# Gap between filled and empty levels and maximum atomic spin moment of nitrogen-doped crystals

We calculated the gap between filled and empty levels and maximum atomic spin moment of 14 nitrogen-doped crystals with PBE in VASP. The table gives the values. All structures used here had first been relaxed with PBEsol.

```
crystal	crystal structure	defect	gap between filled and empty levels (eV)	max. spin moment of an atom (μB)
TiSiC2	P3m1	N-doped, cell of 48 atoms	0.000	0.13
MgZnO2	R-3m	N-doped, cell of 28 atoms	0.000	0.32
PbTiO3	Pmm2	N-doped, +0.75% biaxial strain in the (100) plane, cell of 30 atoms	0.000	0.35
Mg2ZnO3	P-3m1	N-doped, +3% biaxial strain in the (0001) plane, cell of 24 atoms	0.000	0.37
W3MoO12	P4	N-doped, cell of 32 atoms	0.000	0.42
WO3	ReO3 type	N-doped, cell of 32 atoms	0.000	0.43
ScTaO4	I-4m2	N-doped, cell of 30 atoms	0.625	0.48
HfO2	P4_2/mnm	N-doped, cell of 24 atoms	0.803	0.50
Ba3Sr3P4O16	C2/m	N-doped, cell of 26 atoms	0.543	0.50
SnSiO4	Cmmm	N-doped, cell of 24 atoms	0.552	0.51
ZrHfGe2O8	I-4	N-doped, cell of 24 atoms	0.908	0.52
Zr3GeO8	Cmmm	N-doped, cell of 24 atoms	0.794	0.54
GeO2	P4_2/mnm	N-doped, −2% biaxial strain in the (001) plane, cell of 24 atoms	0.711	0.56
SiGeO4	P2_1	N-doped, cell of 24 atoms	1.117	0.56
```

The gap between filled and empty levels and the maximum atomic spin moment mostly rose together: crystals with a larger gap between filled and empty levels generally showed a larger maximum atomic spin moment. Comparing N-doped ZrHfGe2O8 with N-doped GeO2 went against the tendency: the gap between filled and empty levels of N-doped ZrHfGe2O8 was larger (0.908 eV against 0.711 eV), yet its maximum atomic spin moment was smaller (0.52 μB against 0.56 μB). We compared the 4 crystals that contain germanium with the rest: their mean gap between filled and empty levels was 0.883 eV, compared with 0.252 eV for the others.